# Results for crystals that contain palladium: formation energy, mean nearest-neighbour distance and Fermi velocity

The table below lists the formation energy, mean nearest-neighbour distance and Fermi velocity of 8 crystals that contain palladium, calculated with PBE in VASP 6.6.1. You do not need a calculation for the mean atomic mass: it is determined by the formula alone.

```
crystal,structure,mean atomic mass (u),formation energy (eV/atom),mean nearest-neighbour distance (Å),mean Fermi velocity (×10⁵ m/s)
Mg2PdPt,Heusler,88,-0.798,2.75,7.7
NbPd3,I4/mmm,103,-0.433,2.78,4.4
InAuPd2,Heusler,131,-0.396,2.82,8.8
PdPtSi2,P4/mmm,89,-0.246,2.66,8.1
ZnNiCuPd,F-43m,74,-0.218,2.56,7.0
InCuPd,P3m1,95,-0.198,2.67,8.1
CuAgPdSn,F-43m,99,-0.129,2.79,9.8
NiPd,NiAs type,83,0.076,2.63,2.2
```

On the whole, the mean atomic mass rises with the mean nearest-neighbour distance: where the mean nearest-neighbour distance is larger, the mean atomic mass is mostly higher too. Not every pair fits. Take Mg2PdPt (mean nearest-neighbour distance 2.75 Å, mean atomic mass 88 u) and PdPtSi2 (mean nearest-neighbour distance 2.66 Å, mean atomic mass 89 u): Mg2PdPt has the larger mean nearest-neighbour distance, yet its mean atomic mass is lower. With 2.82 Å, the mean nearest-neighbour distance of InAuPd2 is the largest in this table. The mean nearest-neighbour distance of ZnNiCuPd, 2.56 Å, is the smallest.